Below are 19 crystals of space group C2/m that contain chlorine with their volume per atom and band gap. Every value comes from a PBE+D3(BJ) calculation in VASP 6.6.1.

| crystal | volume per atom (Å³) | band gap (eV) |
|---|---|---|
| LuAuCl4 | 27.10 | 1.7 |
| VCl2 | 20.25 | 1.3 |
| AgSbCl4 | 26.81 | 1.6 |
| TaCl4 | 24.50 | 1.1 |
| GaAgCl4 | 23.00 | 1.9 |
| NaBiCl4 | 28.00 | 2.7 |
| Mg2BrCl3 | 23.39 | 5.2 |
| InCuCl4 | 23.00 | 0.5 |
| AuBiCl4 | 28.75 | 1.1 |
| HgH4C4N2Cl2 | 13.18 | 2.3 |
| ZrSnN2Cl2 | 17.53 | 1.3 |
| GaCl3 | 23.29 | 3.5 |
| NaInCl4 | 25.54 | 3.2 |
| AlAuCl4 | 23.12 | 1.5 |
| AgBiCl4 | 27.58 | 1.7 |
| TlAuCl4 | 26.62 | 0.0 |
| ZnCu2Cl6 | 20.57 | 0.0 |
| Sc5Cl8 | 23.12 | 0.0 |
| Mg3Bi2S2Cl8 | 24.20 | 1.9 |

Sorting by band gap leaves the volume per atom without a recognisable pattern. These results say nothing about whether each crystal can be made, and some of the crystals exist only on paper.